### Table of density of states near the Fermi level, net spin moment per atom and lattice parameter a for crystals of space group Fm-3m

I used the unnamed code with HSE06 to calculate the density of states near the Fermi level, net spin moment per atom and lattice parameter a for 6 crystals of space group Fm-3m. The table gives the values I obtained.

| crystal | DOS within 0.2 eV of the Fermi level (states/eV per atom) | net moment per atom (μB) | a (Å) |
|---|---|---|---|
| KBaTi2O6 | 0.2 | 0.10 | 7.902 |
| Fe7Cu | 0.5 | 2.67 | 7.415 |
| Fe7Ni | 0.6 | 2.78 | 7.368 |
| Fe7Ru | 0.5 | 2.91 | 7.486 |
| MnFe7 | 0.5 | 3.18 | 7.505 |
| Fe7Co | 0.7 | 2.92 | 7.395 |

As far as I can see, the density of states near the Fermi level tends to be lower where the lattice parameter a is larger, with some exceptions. I noticed at least one case that does not fit. With 7.395 Å, the lattice parameter a of Fe7Co is larger than the 7.368 Å of Fe7Ni, but the density of states near the Fermi level of Fe7Co is higher, at 0.7 states/eV per atom against 0.6 states/eV per atom. The density of states near the Fermi level ranges from 0.2 states/eV per atom for KBaTi2O6 to 0.7 states/eV per atom for Fe7Co.